Calculated distance to the site's neighbours, substitution energy and density of states near the Fermi level for arsenic-doped crystals

Here we compare distance to the site's neighbours, substitution energy and density of states near the Fermi level for 15 arsenic-doped crystals. The values come from calculations with PBEsol, run in the unnamed code.

<table>
<tr><th>crystal</th><th>crystal structure</th><th>defect</th><th>mean distance to neighbours (Å)</th><th>substitution energy (eV)</th><th>DOS within 0.4 eV of the Fermi level (states/eV per atom)</th></tr>
<tr><td>Y5Si3</td><td>P6_3/mcm</td><td>As-doped, cell of 32 atoms</td><td>3.18</td><td>-1.3</td><td>0.7</td></tr>
<tr><td>Sr2Ni2SiGe</td><td>Pmm2</td><td>As-doped, cell of 24 atoms</td><td>2.36</td><td>-1.0</td><td>0.8</td></tr>
<tr><td>SiSn</td><td>Ama2</td><td>As-doped, cell of 32 atoms</td><td>2.47</td><td>-0.4</td><td>0.4</td></tr>
<tr><td>Si2GeC</td><td>P3m1</td><td>As-doped, cell of 36 atoms</td><td>2.32</td><td>0.0</td><td>0.2</td></tr>
<tr><td>SiGe3Sn2</td><td>P3m1</td><td>As-doped, cell of 24 atoms</td><td>2.61</td><td>0.2</td><td>0.2</td></tr>
<tr><td>Ge7Pb</td><td>Pmm2</td><td>As-doped, cell of 32 atoms</td><td>2.63</td><td>0.2</td><td>0.1</td></tr>
<tr><td>GeSn</td><td>P3m1</td><td>As-doped, cell of 24 atoms</td><td>2.65</td><td>0.2</td><td>0.2</td></tr>
<tr><td>In</td><td>I4/mmm</td><td>As-doped, cell of 32 atoms</td><td>3.24</td><td>0.3</td><td>0.4</td></tr>
<tr><td>HfTiSi2</td><td>Pmn2_1</td><td>As-doped, cell of 32 atoms</td><td>2.65</td><td>0.4</td><td>0.4</td></tr>
<tr><td>NiPdGe</td><td>P4/nmm</td><td>As-doped, cell of 24 atoms</td><td>2.49</td><td>0.5</td><td>0.3</td></tr>
<tr><td>Hf2Ni2Si3</td><td>Cmcm</td><td>As-doped, cell of 28 atoms</td><td>2.39</td><td>0.8</td><td>0.4</td></tr>
<tr><td>Cr3Si</td><td>Pm-3n</td><td>As-doped, cell of 32 atoms</td><td>2.52</td><td>0.9</td><td>0.7</td></tr>
<tr><td>ScInSe2</td><td>R3m</td><td>As-doped, cell of 52 atoms</td><td>2.73</td><td>1.4</td><td>0.1</td></tr>
<tr><td>IrO2</td><td>P4_2/mnm</td><td>As-doped, cell of 24 atoms</td><td>2.20</td><td>4.1</td><td>0.5</td></tr>
<tr><td>MoN</td><td>P6_3mc</td><td>As-doped, cell of 48 atoms</td><td>2.23</td><td>4.4</td><td>0.4</td></tr>
</table>

Compare the two ends. As-doped MoN shows the highest substitution energy, 4.4 eV. As-doped Y5Si3 shows the lowest substitution energy, -1.3 eV. In this table, substitution energy and distance to the site's neighbours show no clear relation. Of the crystals listed, 8 contain silicon. On average their substitution energy is 0.0 eV, against 1.6 eV for the rest. Neutral defects are considered. Atoms are exchanged with the pure elements when the energies are computed.